Maximum zone-centre phonon frequency without LO shift and density across crystals of space group Pmm2

For 8 crystals of space group Pmm2, I give the maximum zone-centre phonon frequency without LO shift and density below. These are calculated values, obtained with SevenNet-l3i5 as implemented in SevenNet.

| crystal | max. phonon at Γ, no LO shift (cm⁻¹) | density (g/cm³) |
|---|---|---|
| Cu5Ag7Sn3Sb | 163.3 | 9.1 |
| Ti6TaNbSi8 | 346.5 | 5.4 |
| LiZrNbAu | 424.5 | 8.8 |
| WMoN2 | 524.0 | 12.3 |
| Ag3Pd3Sn2 | 164.8 | 10.3 |
| Sr2ZrPbO6 | 673.6 | 6.1 |
| Li2ScTa | 395.0 | 5.2 |
| TiVN2 | 653.3 | 5.7 |

Across this table, knowing the density says little about the maximum zone-centre phonon frequency without LO shift. I find the highest density for WMoN2 (12.3 g/cm³) and the lowest for Li2ScTa (5.2 g/cm³).